**Lattice thermal conductivity at 300 K and elastic constant C13 of crystals that contain magnesium**

For 14 crystals that contain magnesium, the table reports the lattice thermal conductivity at 300 K and elastic constant C13, computed at the PET-MAD-S 1.6 level in UPET.

```
crystal             lattice thermal conductivity at 300 K (W/(m K))  C13 (GPa)
MgGeN2 (P3m1)                                                 54.84      53.77
MgZn4O5 (I-4m2)                                               35.42     128.71
MgZn4S5 (I-4m2)                                               19.49      59.40
Mg3SeS2 (I-4m2)                                               18.42      46.85
MgZn4Te5 (I-4m2)                                              18.09      34.71
MgZn2SeS2 (I-4m2)                                             14.87      53.43
SrMg2N2 (P-3m1)                                               10.09      50.33
MgZn3Te2Se2 (P3m1)                                             8.87      28.03
MgCdSe2 (P-4m2)                                                8.74      41.49
SrMg2Sb2 (P-3m1)                                               6.20      19.99
K2Mg2SbP (P4mm)                                                3.16      14.96
NaMgAs (P4/nmm)                                                2.28      18.56
MgCdSe2 (R-3m)                                                 2.02      40.51
MgHgSe2 (P-4m2)                                                1.55      40.26
```

MgGeN2 shows the highest lattice thermal conductivity at 300 K in the set, 54.84 W/(m K), while MgHgSe2 shows the lowest, 1.55 W/(m K). Crystals with a higher elastic constant C13 tend to have a higher lattice thermal conductivity at 300 K as well, although the relation is not strict. The tendency does not hold for MgCdSe2 (P-4m2) and MgZn4Te5. Although the elastic constant C13 of MgCdSe2 (P-4m2) is higher (41.49 GPa compared with 34.71 GPa), its lattice thermal conductivity at 300 K, 8.74 W/(m K), is lower than that of MgZn4Te5, 18.09 W/(m K). A further exception concerns MgCdSe2 (R-3m) and MgZn3Te2Se2. MgCdSe2 (R-3m) has the higher elastic constant C13 (40.51 GPa against 28.03 GPa), yet its lattice thermal conductivity at 300 K is lower (2.02 W/(m K) against 8.87 W/(m K)). A similar elastic constant C13 does not imply a similar lattice thermal conductivity at 300 K: MgGeN2 (53.77 GPa, 54.84 W/(m K)) and MgZn2SeS2 (53.43 GPa, 14.87 W/(m K)) are an example.